# Distance to the site's neighbours, change in volume per atom and maximum gap near the Fermi level in a set of point defects in crystals that contain aluminium

For this part of the report we calculated the distance to the site's neighbours, change in volume per atom and maximum gap near the Fermi level of 9 point defects in crystals that contain aluminium using PBEsol in the unnamed plane-wave code, and the results are collected in the table.

```
crystal     crystal structure                                                               defect  mean distance to neighbours (Å)  change in volume (%)  max. gap near the Fermi level (eV)
Al2Ga2SnO8               C2/m                                                             6.25% Cl                             2.46                  7.11                                2.16
MgAlInO4                  R3m                                           Hg-doped, cell of 28 atoms                             2.14                  4.35                                1.32
AlAgS2                   P3m1                                           Pb-doped, cell of 36 atoms                             2.72                  3.27                                0.91
ScAlN2                   C2/m                                            S-doped, cell of 48 atoms                             2.35                  2.35                                0.73
AlIn3P4                 P-42m  Pb-doped, −2.4% biaxial strain in the (001) plane, cell of 32 atoms                             2.67                  1.98                                0.59
AlGaIn2P4                  Pm                                                             12.5% Si                             2.49                  1.16                                0.76
Al7GaAs8                P-4m2                                           Mg-doped, cell of 32 atoms                             2.56                  0.92                                1.33
AlInO3                    R32                                            N-doped, cell of 40 atoms                             2.05                  0.49                                1.48
Al5As2P3                I-4m2                                           Si-doped, cell of 50 atoms                             2.37                 −0.66                                1.33
```

Al2Ga2SnO8 with 6.25% Cl comes out with the largest change in volume per atom in the table, 7.11 %, while Si-doped Al5As2P3 has the smallest, −0.66 %. Comparing the change in volume per atom with the distance to the site's neighbours does not show a clear pattern for these crystals. The 3 crystals that contain oxygen have a mean change in volume per atom of 3.98 %, compared with 1.50 % for the others.